# Crystals of space group Pmmm: maximum atomic spin moment, degree of spin polarisation near the Fermi level and Fermi velocity

The following table gathers calculated maximum atomic spin moment, degree of spin polarisation near the Fermi level and Fermi velocity for 18 crystals of space group Pmmm. The calculations were performed in VASP at the PBEsol level. The crystal structures had previously been relaxed with PBE.

| crystal | max. spin moment of an atom (μB) | degree of spin polarisation (%) | mean Fermi velocity (×10⁵ m/s) |
|---|---|---|---|
| CoNiPdPt | 1.97 | 70.51 | 2.65 |
| Ni2AuIr | 0.30 | 1.82 | 2.02 |
| TiCoCu2 | 0.58 | 21.24 | 3.10 |
| FeNiPdIr | 3.04 | 4.14 | 3.11 |
| MnFeNiPt | 3.31 | 42.68 | 2.91 |
| Mn2HgGe | 3.00 | 31.25 | 2.83 |
| Mn2HgSn | 3.43 | 45.30 | 3.23 |
| MnCoPdPt | 3.53 | 33.85 | 2.83 |
| MnRu3 | 1.92 | 6.28 | 3.87 |
| CoPdPtRu | 1.82 | 13.82 | 2.97 |
| Ni2PdPt | 0.77 | 65.24 | 2.45 |
| FeCoNiPt | 2.91 | 49.76 | 3.55 |
| Fe2CoAg | 2.69 | 58.94 | 2.99 |
| MnNi3 | 3.26 | 28.32 | 2.02 |
| TiAlCoPt | 0.86 | 26.89 | 3.11 |
| CoNiPt2 | 1.96 | 55.37 | 3.08 |
| FeNiPdPt | 3.19 | 55.42 | 3.15 |
| CoAgPdPt | 2.06 | 73.04 | 2.51 |

The degree of spin polarisation near the Fermi level does not appear to follow the maximum atomic spin moment in any consistent way here. The 10 crystals that contain platinum have a mean degree of spin polarisation near the Fermi level of 48.66 %, the remainder one of 24.66 %.